### Computed mean nearest-neighbour distance and surface energy of films with (100) faces

For 14 films with (100) faces, the table gives mean nearest-neighbour distance and surface energy. The values come from PET-OMAD-S calculations run in UPET 0.3.1.

| crystal | crystal structure | film | mean nearest-neighbour distance (Å) | surface energy (J/m²) |
|---|---|---|---|---|
| RbGeCl3(100) | P2_1/m | 21.9 Å | 2.52 | 0.11 |
| TaNbC2(100) | C2/m | 11.1 Å | 2.16 | 3.33 |
| Sc4InN5(100) | I4/m | 10.8 Å | 2.13 | 1.68 |
| ZrHfN(100) | Pmn2_1 | 6.6 Å | 2.11 | 2.26 |
| ZrTiSi2(100) | Pmn2_1 | 7.4 Å | 2.50 | 2.04 |
| Al5AsP4(100) | Imm2 | 7.8 Å | 2.35 | 0.96 |
| Li3In(100) | I4/mmm | 6.3 Å | 2.82 | 0.60 |
| AlIn2Sb3(100) | I-4m2 | 9.2 Å | 2.74 | 0.47 |
| WMoN2(100) | Pnnm | 4.9 Å | 2.08 | 1.81 |
| TiAsTe(100) | Immm | 7.1 Å | 2.60 | 1.14 |
| LaCo2SiGe(100) | I4mm | 6.0 Å | 2.40 | 1.65 |
| YSc4N5(100) | C2/m | 9.4 Å | 2.09 | 2.96 |
| WMoSi4(100) | Cmmm | 6.8 Å | 2.54 | 2.26 |
| Li2CdAg(100) | F-43m | 9.2 Å | 2.74 | 0.74 |

Of all entries, TaNbC2(100) has the highest surface energy (3.33 J/m²) and RbGeCl3(100) the lowest (0.11 J/m²). Crystals with a larger mean nearest-neighbour distance mostly have a lower surface energy. TaNbC2(100) and WMoN2(100) go against this: TaNbC2(100) has the larger mean nearest-neighbour distance of the two (2.16 Å against 2.08 Å), yet its surface energy is higher, 3.33 J/m² against 1.81 J/m². Close in mean nearest-neighbour distance, at 2.52 Å and 2.54 Å, the crystals RbGeCl3(100) and WMoSi4(100) are far apart in surface energy, at 0.11 J/m² and 2.26 J/m².